We calculated the effective hole mass and Young's modulus for 8 crystals that contain aluminium, using LDA in CP2K 2026.2, and collected the results in the table that follows. The mean atomic mass column is different from the others, since it comes straight from the formula rather than from any calculation.

```
crystal             mean atomic mass (u)  hole mass (mₑ)  Young's modulus (GPa)
Al2CuAgTe4 (I-42m)                    92             0.2                   59.3
Al2GaInSb4 (Cm)                       91             0.1                   75.5
Al3GaSb2As2 (Cmm2)                    68             0.2                   93.7
Al2GaAs3 (P3m1)                       58             0.2                  109.8
Al6SbAs4P (C222)                      51             0.3                  104.9
AlIn2N3 (Immm)                        50             0.5                  311.9
YAlN2 (P-6m2)                         36             0.3                  154.3
GaAlN2 (P-4m2)                        31             0.5                  295.7
```

Looking across the table, a higher Young's modulus tends to come with a lower mean atomic mass. Compare Al2GaAs3 with Al6SbAs4P. The Young's modulus is higher for Al2GaAs3 (109.8 GPa against 104.9 GPa), but the mean atomic mass of Al2GaAs3 is higher (58 u against 51 u). AlIn2N3 comes out with the highest Young's modulus in the table, 311.9 GPa, while Al2CuAgTe4 has the lowest, 59.3 GPa.